Calculations with PET-OMAD-S in UPET 0.3.1 gave the bulk modulus and Young's modulus of 7 crystals of space group Pmm2, which the table reports.

```
crystal    bulk modulus (GPa)  Young's modulus (GPa)
NbRe2WP4               223.39                    232
Si3SnPbC3              122.07                    193
Ga3BSbP3                83.64                    116
Si3Ge3PbC               77.94                    104
Cd3AsP                  54.88                     54
Al2InAuP4               81.21                     43
Ag3Hg3Sn2               65.37                     22
```

- Ordering the crystals by Young's modulus shows that the bulk modulus is generally higher where the Young's modulus is higher.
- Si3Ge3PbC and Al2InAuP4 depart from this tendency. The Young's modulus of Si3Ge3PbC is higher (104 GPa against 43 GPa), but its bulk modulus is lower (77.94 GPa against 81.21 GPa).
- The Young's modulus is highest for NbRe2WP4, at 232 GPa, and lowest for Ag3Hg3Sn2, at 22 GPa.